**Calculated mean nearest-neighbour distance and formation energy across crystals of space group P6_3/mmc**

Using VASP 6.6.1 with r2SCAN, we calculated the mean nearest-neighbour distance and formation energy of 10 crystals of space group P6_3/mmc, and the results are collected in the table.

```
crystal   mean nearest-neighbour distance (Å)  formation energy (eV/atom)
YNbN2                                   2.280                      -1.706
WMo2N3                                  2.171                      -0.432
PbClF                                   2.688                      -1.964
ZrOs2                                   2.708                      -0.454
Zr2MoN                                  2.447                      -0.763
ThPt3                                   2.859                      -1.151
Zr2CO                                   2.302                      -1.975
CaCuAs                                  2.642                      -0.951
LuOs2                                   2.738                      -0.431
Ni2AuSn3                                2.572                      -0.208
```

ThPt3 has the largest mean nearest-neighbour distance in the table, at 2.859 Å, and WMo2N3 the smallest, at 2.171 Å. Between formation energy and mean nearest-neighbour distance, the table shows no evident link.